# Computed maximum gap near the Fermi level and maximum atomic spin moment for a set of point defects in crystals that contain sulfur

Using VASP, we computed the maximum gap near the Fermi level and maximum atomic spin moment of 7 point defects in crystals that contain sulfur at the r2SCAN level. The results are listed in the table. The structures entering the calculations were taken from an earlier relaxation with r2SCAN+D3(BJ).

```
crystal	crystal structure	defect	max. gap near the Fermi level (eV)	max. spin moment of an atom (μB)
Ga3InS4	P3m1	Ga vacancy (site 2 of 3), cell of 31 atoms	1.03	0.1
NbGaSe2S2	Pm	Ga vacancy, cell of 23 atoms	0.29	0.2
HfSnS4	P3m1	P-doped, cell of 24 atoms	0.72	0.3
Sn2SeS3	P3m1	As-doped, cell of 36 atoms	0.29	0.3
Ga2SeS	R3m	Se-on-Ga antisite (next to 1 Ga and 3 Se), cell of 28 atoms	0.56	0.6
TiSnSe2S2	P3m1	Se vacancy (next to 3 Ti), cell of 23 atoms	0.34	0.6
SiS2	CdI2 type	Nb-doped, cell of 27 atoms	0.89	0.7
```

The 4 crystals that contain selenium have a mean maximum gap near the Fermi level of 0.37 eV, compared with 0.88 eV for the remaining crystals. No systematic correlation between the maximum gap near the Fermi level and the maximum atomic spin moment is apparent in these data.